Calculated formation energy, bulk modulus and Poisson's ratio of crystals of space group Pm

The formation energy, bulk modulus and Poisson's ratio of 19 crystals of space group Pm in this table come from PET-OMAD-S calculations in UPET 0.3.1. These results say nothing about whether every listed crystal can be made, and some have never existed outside of paper.

```
crystal        formation energy (eV/atom)  bulk modulus (GPa)  Poisson's ratio
ScNbVMo                             0.133                 135             0.37
TaNbTe5                             0.035                  53             0.33
TaNbAs2                            -0.008                 152             0.37
Nb2PtIrMo4                         -0.216                 249             0.34
Al2In3AsPN3                        -0.217                  88             0.33
Ti4Ge3C                            -0.264                 107             0.34
AlGa4In3As8                        -0.268                  59             0.28
Al7InSb3As2P3                      -0.286                  62             0.28
ScAlGaBP4                          -0.407                  77             0.31
HfTi2TaSi8                         -0.603                 140             0.23
AlGaInB5N8                         -0.627                 232             0.30
ZrTa3Si4                           -0.650                 174             0.28
Mg3CdTe4                           -0.713                  37             0.36
PdPt2IrSi4                         -0.734                 192             0.32
ZrTi3Si3Ge                         -0.840                 138             0.25
ZrHfSiGe                           -0.889                 131             0.27
Zr2HfTiSi3Ge                       -0.897                 136             0.24
Zr3HfSi4                           -0.998                 137             0.23
Hf6CN3                             -1.445                 188             0.26
```

The formation energy is highest for ScNbVMo, at 0.133 eV/atom, and lowest for Hf6CN3, at -1.445 eV/atom. A higher formation energy is mostly found in crystals whose Poisson's ratio is higher. An exception: Mg3CdTe4 has a higher Poisson's ratio than AlGa4In3As8 (0.36 against 0.28), while its formation energy is lower (-0.713 eV/atom against -0.268 eV/atom). 4 crystals here contain niobium. Their formation energy averages -0.014 eV/atom, against -0.656 eV/atom for the others.